The 8 boron-doped crystals that contain germanium in the table below are compared by their distance to the site's neighbours, substitution energy and change in volume per atom. Every entry is a calculated value, obtained with PBEsol as implemented in the unnamed plane-wave code.

| crystal | crystal structure | defect | mean distance to neighbours (Å) | substitution energy (eV) | change in volume (%) |
|---|---|---|---|---|---|
| GeSn | zinc blende | B-doped, cell of 32 atoms | 2.1448 | 1.17 | -4.6 |
| Ge3N4 | P31c | B-doped, cell of 28 atoms | 1.6023 | 0.49 | -4.2 |
| CdGeAs2 | I-42d | B-doped, cell of 32 atoms | 2.1080 | 1.13 | -3.4 |
| Sc2Ge2O7 | C2/m | B-doped, cell of 33 atoms | 1.4937 | 0.82 | -3.3 |
| Si7Ge | Pm | B-doped, cell of 32 atoms | 2.0674 | 0.63 | -2.9 |
| SiGe2Pb | P-4m2 | B-doped, cell of 32 atoms | 2.1435 | 0.95 | -2.7 |
| Si4Ge | R-3m | B-doped, cell of 40 atoms | 2.0892 | 0.85 | -2.3 |
| Ge2SnC3 | Cc | B-doped, cell of 36 atoms | 2.0841 | 0.68 | 0.9 |

Of all the entries, B-doped Ge2SnC3 shows the largest change in volume per atom and B-doped GeSn the smallest: 0.9 % against -4.6 %. Knowing the substitution energy of one of these crystals says little about its change in volume per atom. The defect energies apply to neutral defects, with atoms exchanged with the pure elements.